The table collects calculated density, lattice parameter c, formation energy and volume per atom for 9 crystals of space group Imma that contain ruthenium. The method was PBEsol, and the unnamed program.

```
crystal   density (g/cm³)  c (Å)  formation energy (eV/atom)  volume per atom (Å³)
Fe2RuSn3            8.757  5.361                      −0.079                  18.0
RuPbO3              9.801  5.638                      −1.011                  12.1
InRuPb             10.581  6.503                       0.231                  22.1
CaRuO3              5.597  5.457                      −1.879                  11.2
SrRuS3              4.797  6.899                      −0.844                  19.7
FeRu2Sn3            9.028  5.350                      −0.093                  18.8
SrRuSe3             6.479  7.869                      −0.706                  21.8
SrRuO3              6.603  5.585                      −1.878                  11.9
NbCoRu             10.207  6.899                      −0.122                  13.7
```

As a rule, though not always, the crystals whose formation energy is higher are also those whose volume per atom is larger. Compare Fe2RuSn3 with SrRuSe3. The formation energy of Fe2RuSn3 is −0.079 eV/atom, that of SrRuSe3 −0.706 eV/atom, and yet the volume per atom of Fe2RuSn3 (18.0 Å³) is smaller than that of SrRuSe3 (21.8 Å³). The comparison of NbCoRu with SrRuS3 provides a further case. For NbCoRu the formation energy is −0.122 eV/atom, which is higher than the −0.844 eV/atom found for SrRuS3, and yet the volume per atom of NbCoRu, at 13.7 Å³, is smaller than that of SrRuS3, at 19.7 Å³. Among the crystals listed, 3 contain oxygen. Their formation energy averages −1.589 eV/atom, compared with −0.269 eV/atom for the others.